The table lists the maximum atomic spin moments of 15 crystals of four elements, calculated with LDA (VWN) in FLEUR. These calculations were performed on structures that had already been relaxed at the PBEsol level. Unlike the other columns, the mean atomic mass is determined by the composition alone and does not come from the calculations.

```
crystal,structure,max. spin moment of an atom (μB),mean atomic mass (u)
Al8Co3Cu3Pt2,Pmm2,0.3,60.8
TaCoNiRu,Pmmm,0.5,99.9
BaSrRu2O6,Fm-3m,0.6,52.3
Co2Pt2SiGe,P3m1,0.6,101.5
Lu2TiCoO6,Fm-3m,0.7,55.3
Ba2RuSnO6,Fm-3m,1.2,59.0
Nb2VWO8,Pmmm,1.5,45.7
CoNiPd2Pt2,P4mm,2.0,120.1
FeCoNiCu,Pmm2,2.5,59.3
MnCo2Ni4Pd,P-4m2,2.7,64.2
Fe5Ni4AgPt2,Pmm2,2.8,84.3
Fe2Co2Ni3Pd,Pmm2,2.9,64.0
LaFeSb2O6,R3,3.8,53.4
SrEuMg4Sb4,P2/m,6.8,82.4
Gd2MnCoPb2,P-4m2,7.0,140.5
```

No clear relation between the maximum atomic spin moment and the mean atomic mass is seen in this table. Among the listed crystals, the maximum atomic spin moment of Gd2MnCoPb2 is largest and that of Al8Co3Cu3Pt2 is smallest, with 7.0 μB and 0.3 μB respectively. Of the crystals listed, 3 contain ruthenium. Their mean maximum atomic spin moment is 0.8 μB, against 2.8 μB for the remaining entries.